The table lists the distance to the site's neighbours, density of states near the Fermi level and substitution energy of 20 point defects in crystals that contain nitrogen, calculated with PBE in the unnamed plane-wave code.

\begin{tabular}{lrrrrr}
\hline
crystal & crystal structure & defect & mean distance to neighbours (Å) & DOS within 0.4 eV of the Fermi level (states/eV per atom) & substitution energy (eV) \\
\hline
Zr8CN7 & C2/m & O-doped, cell of 32 atoms & 2.37 & 0.312 & -1.63 \\
VRuN & I-4m2 & O-doped, cell of 30 atoms & 2.14 & 0.815 & -1.42 \\
AlIn4Sb3N2 & R3m & Se-doped, cell of 30 atoms & 2.74 & 0.222 & -1.33 \\
ZrNbN2 & P-6m2 & O-doped, cell of 36 atoms & 2.30 & 0.385 & -1.29 \\
NbMoN2 & Pmm2 & Hf-doped, cell of 32 atoms & 2.24 & 0.381 & -1.02 \\
HfN & rock salt & O-doped, cell of 32 atoms & 2.38 & 0.301 & -1.01 \\
NbMo3C2N2 & P3m1 & O-doped, +1.2\% biaxial strain in the (0001) plane, cell of 32 atoms & 2.27 & 0.332 & -0.91 \\
Ta2NbN3 & P-6 & O-doped, cell of 36 atoms & 2.19 & 0.172 & -0.78 \\
HfWCN & P3m1 & F-doped, cell of 36 atoms & 2.36 & 0.336 & -0.52 \\
Al2PN & C222 & Se-doped, +0.8\% biaxial strain in the (110) plane, cell of 32 atoms & 2.44 & 0.061 & -0.45 \\
Sc6In2CN & Fm-3m & Ga-doped, cell of 40 atoms & 3.15 & 0.346 & -0.06 \\
ZrTiInN & P-6m2 & Pb-doped, cell of 32 atoms & 3.11 & 0.555 & 0.57 \\
Zr3CN2 & C2/m & B-doped, cell of 24 atoms & 2.34 & 0.279 & 0.87 \\
In2AsN & R3m & C-doped, −2\% biaxial strain in the (0001) plane, cell of 28 atoms & 2.25 & 0.190 & 1.18 \\
Zr7HfN8 & C2/m & Nb-doped, cell of 32 atoms & 2.30 & 0.345 & 1.45 \\
Ti6CN5 & Cmmm & Cr-doped, cell of 24 atoms & 2.11 & 0.408 & 2.76 \\
MoN & P6\_3mc & Cl-doped, cell of 32 atoms & 2.41 & 0.434 & 3.59 \\
HfWN2 & P-6m2 & Cl-doped, cell of 36 atoms & 2.38 & 0.271 & 5.28 \\
ZrHfN2 & P-1 & Pb-doped, cell of 32 atoms & 2.49 & 0.299 & 6.67 \\
ZrTi3N4 & Cmmm & Bi-doped, cell of 32 atoms & 2.34 & 0.441 & 8.26 \\
\hline
\end{tabular}

The substitution energy ranges from -1.63 eV for O-doped Zr8CN7 to 8.26 eV for Bi-doped ZrTi3N4. No clear connection between the substitution energy and the distance to the site's neighbours can be seen here. Of the crystals in the table, 3 contain titanium. Their mean substitution energy is 3.86 eV, against 0.51 eV for the remaining ones.